Using LDA as implemented in SIESTA, the density of states near the Fermi level and work function of 9 films with (10-10) faces were calculated. The results are shown below. Before these calculations, the structures were relaxed with PBEsol.

```
crystal          crystal structure                    film  DOS within 0.2 eV of the Fermi level (states/eV per atom)  work function (eV)
TiMoN2(10-10)                P-3m1                   7.4 Å                                                       0.58               4.251
Ta2C(10-10)              CdI2 type                   8.0 Å                                                       0.80               3.400
MgScPtSi(10-10)             P6_3mc                   7.5 Å                                                       0.45               2.940
Ti2CrN3(10-10)               P-3m1                   7.7 Å                                                       0.46               3.642
NiS(10-10)               NiAs type                  11.8 Å                                                       0.70               5.562
Pt2Si(10-10)                 P-62m                  16.9 Å                                                       0.23               5.226
Hf2HC(10-10)                  R-3m                   3.8 Å                                                       0.92               3.544
BaTl2(10-10)              P6_3/mmc                  13.6 Å                                                       0.84               3.904
TaNbWP3(10-10)                   –  10 Å, W at the surface                                                       0.64               4.566
```

The density of states near the Fermi level is highest for Hf2HC(10-10) and lowest for Pt2Si(10-10), with values of 0.92 states/eV per atom and 0.23 states/eV per atom. For the crystals listed, the work function and the density of states near the Fermi level appear to be unrelated in any clear way.